Results for point defects in crystals that contain aluminium: maximum atomic spin moment and gap between filled and empty levels

The table covers 9 point defects in crystals that contain aluminium. Its columns give the maximum atomic spin moment and gap between filled and empty levels. Every value comes from a calculation with PBEsol0 in VASP 6.6.1. Relaxation of the structures was done first, with PBEsol.

```
crystal   crystal structure                                                                  defect  max. spin moment of an atom (μB)  gap between filled and empty levels (eV)
LiAlH4                 Cmm2  Al vacancy, +0.75% biaxial strain in the (110) plane, cell of 47 atoms                              0.24                                      3.74
AlInCdO4                R3m                                               N-doped, cell of 28 atoms                              0.54                                      0.00
Al3InSb4              P-43m                                            In vacancy, cell of 31 atoms                              0.23                                      0.79
Na3AlP2                Ibam                                              Si-doped, cell of 24 atoms                              0.20                                      1.40
Al6InP7                 R3m                               P vacancy (site 5 of 7), cell of 41 atoms                              0.09                                      0.00
Al2AsP                   Cm                                                                8.33% Sn                              0.24                                      1.31
Al2GaN3                P3m1                                              Cd-doped, cell of 24 atoms                              0.25                                      0.00
GaAlP2                 P3m1                               P vacancy (site 6 of 6), cell of 35 atoms                              0.12                                      0.00
Al7Te10                 R32                                              Si-doped, cell of 34 atoms                              0.15                                      1.28
```

No clear trend links the maximum atomic spin moment to the gap between filled and empty levels in these crystals.